For 18 crystals of space group I-4, we calculated the minimum direct gap and mean nearest-neighbour distance with r2SCAN in VASP 6.6.1, and the results are collected in the table below.

```json
[
  {"crystal": "MgHg4Te4Se", "minimum direct gap (eV)": 0.152, "mean nearest-neighbour distance (Å)": 2.745},
  {"crystal": "KLaZrSnO6", "minimum direct gap (eV)": 4.501, "mean nearest-neighbour distance (Å)": 2.176},
  {"crystal": "Ga4Sb2AsP", "minimum direct gap (eV)": 0.897, "mean nearest-neighbour distance (Å)": 2.460},
  {"crystal": "AlGaAg2Te4", "minimum direct gap (eV)": 1.143, "mean nearest-neighbour distance (Å)": 2.675},
  {"crystal": "Na2GaInS4", "minimum direct gap (eV)": 2.858, "mean nearest-neighbour distance (Å)": 2.427},
  {"crystal": "HfZn4SiO8", "minimum direct gap (eV)": 3.098, "mean nearest-neighbour distance (Å)": 1.832},
  {"crystal": "BeCdSi2P4", "minimum direct gap (eV)": 1.699, "mean nearest-neighbour distance (Å)": 2.271},
  {"crystal": "ScSbO4", "minimum direct gap (eV)": 4.266, "mean nearest-neighbour distance (Å)": 1.882},
  {"crystal": "BSbO4", "minimum direct gap (eV)": 3.706, "mean nearest-neighbour distance (Å)": 1.541},
  {"crystal": "LiLaZrHfO6", "minimum direct gap (eV)": 4.340, "mean nearest-neighbour distance (Å)": 2.152},
  {"crystal": "MgCu2SnS4", "minimum direct gap (eV)": 0.703, "mean nearest-neighbour distance (Å)": 2.340},
  {"crystal": "LiSiBS4", "minimum direct gap (eV)": 3.461, "mean nearest-neighbour distance (Å)": 2.034},
  {"crystal": "BeSO4", "minimum direct gap (eV)": 8.124, "mean nearest-neighbour distance (Å)": 1.492},
  {"crystal": "Zn5Te4Se", "minimum direct gap (eV)": 1.754, "mean nearest-neighbour distance (Å)": 2.557},
  {"crystal": "Zn4SiGeO8", "minimum direct gap (eV)": 3.043, "mean nearest-neighbour distance (Å)": 1.774},
  {"crystal": "Be2GeSnP4", "minimum direct gap (eV)": 1.484, "mean nearest-neighbour distance (Å)": 2.240},
  {"crystal": "AlInCdTe4", "minimum direct gap (eV)": 1.810, "mean nearest-neighbour distance (Å)": 2.694},
  {"crystal": "BaMgZrHfO6", "minimum direct gap (eV)": 4.523, "mean nearest-neighbour distance (Å)": 2.161}
]
```

Among the crystals listed, the largest mean nearest-neighbour distance is found for MgHg4Te4Se, at 2.745 Å, while BeSO4 has the smallest, at 1.492 Å. Crystals with a larger mean nearest-neighbour distance tend to have a smaller minimum direct gap. Exceptions do occur. KLaZrSnO6 has a larger mean nearest-neighbour distance than Zn4SiGeO8 (2.176 Å against 1.774 Å), yet its minimum direct gap is larger (4.501 eV against 3.043 eV). In AlInCdTe4 and MgCu2SnS4 we find one more exception: AlInCdTe4 has the larger mean nearest-neighbour distance (2.694 Å vs. 2.340 Å), while its minimum direct gap is larger (1.810 eV vs. 0.703 eV). Whether each of these crystals can actually be made is not established by such calculations. Some are known only on paper.